### Formation energy and minimum direct gap of crystals of three elements

For 11 crystals of three elements, formation energy and minimum direct gap were calculated with BLYP in SIESTA 5.4.2, and the table gives the results. The mean atomic masses are fixed by the formulas and were not calculated.

| crystal | mean atomic mass (u) | formation energy (eV/atom) | minimum direct gap (eV) |
|---|---|---|---|
| HfGeO4 (P-4m2) | 52.52 | -2.36 | 0.6 |
| B3PN2 (Imm2) | 15.24 | -0.65 | 1.3 |
| Mg2CdO3 (Immm) | 34.84 | -2.40 | 2.2 |
| PbTiO3 (Amm2) | 60.61 | -2.49 | 2.7 |
| MgTi2O5 (Cmc2_1) | 25.00 | -3.23 | 2.8 |
| Mg2ZnO3 (Immm) | 27.00 | -2.59 | 3.2 |
| Li2AgCl3 (C2/m) | 38.02 | -1.63 | 3.3 |
| ZrHfO4 (Cmmm) | 55.62 | -3.67 | 3.4 |
| ZrHfO4 (P2_1/c) | 55.62 | -3.67 | 3.5 |
| Li3VO4 (Pmn2_1) | 16.97 | -2.61 | 3.9 |
| Li3TaO4 (Pmn2_1) | 33.22 | -2.73 | 5.3 |

The 3 crystals that contain hafnium have a mean formation energy of -3.23 eV/atom, the others one of -2.29 eV/atom. Where the minimum direct gap is larger, the formation energy is mostly lower. An exception is Li2AgCl3. Its minimum direct gap, 3.3 eV, is larger than that of PbTiO3, 2.7 eV, but its formation energy, -1.63 eV/atom, is higher than the -2.49 eV/atom of PbTiO3. The tendency likewise fails for Li3TaO4 against ZrHfO4 (Cmmm): a larger minimum direct gap (5.3 eV against 3.4 eV) goes with a higher formation energy (-2.73 eV/atom against -3.67 eV/atom).